Films that contain iron: net spin moment per atom and density of states near the Fermi level

For 14 films that contain iron, we calculated net spin moment per atom and density of states near the Fermi level with r2SCAN, using VASP 6.6.1. The results are given in the following table. Structural relaxation had been done separately, with PBEsol, prior to the calculations reported here.

| crystal | crystal structure | film | net moment per atom (μB) | DOS within 0.2 eV of the Fermi level (states/eV per atom) |
|---|---|---|---|---|
| Mn3Fe4(0001) | R-3m | 5.6 Å | 3.125 | 0.77 |
| MnFe3NiPt(110) | P4mm | 3.6 Å | 2.429 | 0.83 |
| MnFeNi(110) | Pmmm | 4.0 Å | 2.416 | 0.78 |
| FeCoNi(100) | I4mm | 6.1 Å | 1.837 | 0.77 |
| FeNi(10-11) | R-3m | 8.5 Å | 1.776 | 0.80 |
| FeNiPt(11-20) | P3m1 | 6.6 Å | 1.417 | 0.74 |
| FeRu2Sn(110) | Heusler | 4.3 Å | 1.205 | 1.04 |
| FePd3(111) | Cu3Au type | 6.6 Å | 1.077 | 0.71 |
| FeGe(001) | P2_13 | 9.2 Å | 1.006 | 0.68 |
| FeBi2(101) | I4/mcm | 8.7 Å | 0.883 | 0.72 |
| CsFe2As2(101) | I4/mmm | 10.8 Å | 0.717 | 0.41 |
| AlFe2B2(100) | Cmmm | 8.7 Å | 0.632 | 0.49 |
| FeNiB2(010) | Pmc2_1 | 7.8 Å | 0.451 | 0.31 |
| FeB4(001) | Pnnm | 6.0 Å | 0.139 | 0.19 |

There is a general tendency for the density of states near the Fermi level to be higher in crystals whose net spin moment per atom is larger. Against this trend, Mn3Fe4(0001) has a larger net spin moment per atom than FeRu2Sn(110) (3.125 μB versus 1.205 μB), and still the density of states near the Fermi level of Mn3Fe4(0001) is lower: 0.77 states/eV per atom against 1.04 states/eV per atom.

The largest net spin moment per atom in the table belongs to Mn3Fe4(0001), at 3.125 μB, and the smallest to FeB4(001), at 0.139 μB. The 3 crystals that contain manganese have a mean net spin moment per atom of 2.657 μB, the others one of 1.013 μB.